Computed surface energy and minimum direct gap across films with (010) faces

Calculations with PBE, carried out in the unnamed plane-wave code, give the surface energy and minimum direct gap of the 11 films with (010) faces listed below.

```
crystal           crystal structure    film  surface energy (J/m²)  minimum direct gap (eV)
Cd5Te4Se(010)                   R3m   4.6 Å                  0.159                    1.917
Sb4Te3Se3(010)                 C2/m   8.3 Å                  0.182                    1.161
Cd5Se2S3(010)                    Cm   8.5 Å                  0.302                    1.538
GaIn2Sb2As(010)                  Cm   9.0 Å                  0.384                    0.798
MgWO4(010)                     P2/c  11.5 Å                  0.453                    3.523
ZnBe3TeSe2S(010)                 Cm   7.6 Å                  0.465                    1.951
LaInCu2O4(010)                 C2/m   3.6 Å                  0.497                    1.667
Mg2ZnHgO4(010)                 Amm2  12.0 Å                  0.678                    0.575
Mg3Zn2O5(010)                  Immm   8.6 Å                  0.757                    2.373
Al2GaAs2P(010)                   Cm   6.0 Å                  0.768                    0.698
Mg2ZnCdO4(010)                   Cm   8.4 Å                  0.963                    1.631
```

Of all the entries, MgWO4(010) reaches the largest minimum direct gap and Mg2ZnHgO4(010) the smallest minimum direct gap, at 3.523 eV and 0.575 eV respectively. Here, minimum direct gap and surface energy vary without any clear connection between them.